# Summary: defect formation energy, density of states near the Fermi level and outward shift of the neighbours of point defects in crystals that contain rhenium

For 11 point defects in crystals that contain rhenium I computed the defect formation energy, density of states near the Fermi level and outward shift of the neighbours with r2SCAN in the unnamed plane-wave code. The table gives the results.

| crystal | crystal structure | defect | defect formation energy (eV) | DOS within 0.4 eV of the Fermi level (states/eV per atom) | mean outward shift of neighbours (Å) |
|---|---|---|---|---|---|
| Re3SnTe4S4 | R3m | S vacancy (next to 2 Re), cell of 23 atoms | 2.8 | 0.407 | 0.056 |
| HfRe2 | P6_3/mmc | Hf-on-Re antisite (site 2 of 2), cell of 36 atoms | 2.0 | 0.744 | 0.046 |
| Re2C | P6_3/mmc | Re vacancy, cell of 23 atoms | 4.5 | 0.356 | 0.022 |
| TaRe | Cmmm | Re vacancy, cell of 31 atoms | 3.4 | 0.493 | -0.013 |
| ZrReSi | P-62m | Re vacancy, cell of 26 atoms | 2.4 | 0.349 | -0.016 |
| Re | hcp | Re vacancy, cell of 47 atoms | 3.5 | 0.830 | -0.029 |
| ReMoTe2S2 | Imm2 | S vacancy (next to 1 Mo and 2 Re), cell of 23 atoms | 4.0 | 0.423 | -0.032 |
| HfReSi | P-62m | Hf vacancy, cell of 26 atoms | 5.5 | 0.474 | -0.062 |
| TiReSi | P-62m | Si vacancy (6-fold site), cell of 26 atoms | 4.7 | 0.524 | -0.073 |
| Re3MoTe4S4 | R3m | S-on-Re antisite, cell of 48 atoms | 3.1 | 0.289 | -0.132 |
| Re7B3 | P6_3mc | Re vacancy (site 3 of 3), cell of 39 atoms | 2.0 | 0.498 | -0.232 |

- There is no clear pattern connecting the outward shift of the neighbours with the density of states near the Fermi level in these data.
- The density of states near the Fermi level ranges from 0.289 states/eV per atom for the S-on-Re antisite in Re3MoTe4S4 to 0.830 states/eV per atom for the Re vacancy in Re.
- The mean density of states near the Fermi level is 0.373 states/eV per atom for the 3 crystals that contain sulfur and 0.533 states/eV per atom for the remaining ones.

Defect energies here are for neutral defects, with atoms exchanged with the pure elements.